Calculations with PET-OMAD-S in UPET supplied the lattice parameter c and basal-plane thermal expansion coefficient at 300 K of the 10 crystals of space group R-3m that contain oxygen shown in the table.

| crystal | c (Å) | basal-plane thermal expansion coefficient at 300 K (×10⁻⁶/K) |
|---|---|---|
| YCuO2 | 16.9018 | −2 |
| CoPtO2 | 17.6812 | 5 |
| GaCuO2 | 17.1205 | 11 |
| NaScO2 | 16.2363 | 12 |
| GaAgO2 | 18.5411 | 12 |
| KScO2 | 18.1688 | 12 |
| BaHgO2 | 19.2480 | 13 |
| KTlO2 | 18.1839 | 13 |
| SrHgO2 | 18.8923 | 14 |
| KLaO2 | 19.0734 | 14 |

Where the lattice parameter c is larger, the basal-plane thermal expansion coefficient at 300 K is usually larger too. One departure from the trend concerns CoPtO2 and NaScO2. The lattice parameter c is 17.6812 Å for CoPtO2 and 16.2363 Å for NaScO2, while the basal-plane thermal expansion coefficient at 300 K is 5 ×10⁻⁶/K and 12 ×10⁻⁶/K respectively, so the basal-plane thermal expansion coefficient at 300 K of CoPtO2 is smaller.